## Calculated formation energy, mean nearest-neighbour distance and density for crystals that contain hafnium

This table holds calculated formation energy, mean nearest-neighbour distance and density for 9 crystals that contain hafnium. The method was PBE+D3(BJ), and the program was VASP.

| crystal | structure | formation energy (eV/atom) | mean nearest-neighbour distance (Å) | density (g/cm³) |
|---|---|---|---|---|
| HfSnTe2S2 | P2/m | -0.7581 | 2.691 | 6.335 |
| ZrHf3Te4SeS3 | Cm | -1.1992 | 2.658 | 7.041 |
| ZrHf3Se7S | Cm | -1.3808 | 2.624 | 6.997 |
| ZrHfSn2Se4S4 | C2/m | -0.8963 | 2.609 | 5.576 |
| Hf3TaSe7S | Cm | -1.2241 | 2.584 | 7.865 |
| Hf3Se2S4 | C2/m | -1.5732 | 2.556 | 6.733 |
| Zr2HfTaS8 | P3m1 | -1.5140 | 2.528 | 5.304 |
| ZrHfBr2Cl6 | P1 | -1.8596 | 2.418 | 3.707 |
| HfTiCl8 | P-1 | -1.8020 | 2.316 | 3.249 |

At the ends of the mean nearest-neighbour distance range stand HfTiCl8, with 2.316 Å, and HfSnTe2S2, with 2.691 Å. Crystals with a higher formation energy mostly have a larger mean nearest-neighbour distance as well. ZrHfSn2Se4S4 and ZrHf3Te4SeS3 go against this tendency. The formation energy of ZrHfSn2Se4S4 is -0.8963 eV/atom and that of ZrHf3Te4SeS3 is -1.1992 eV/atom, but the mean nearest-neighbour distance of ZrHfSn2Se4S4, 2.609 Å, is smaller than that of ZrHf3Te4SeS3, 2.658 Å.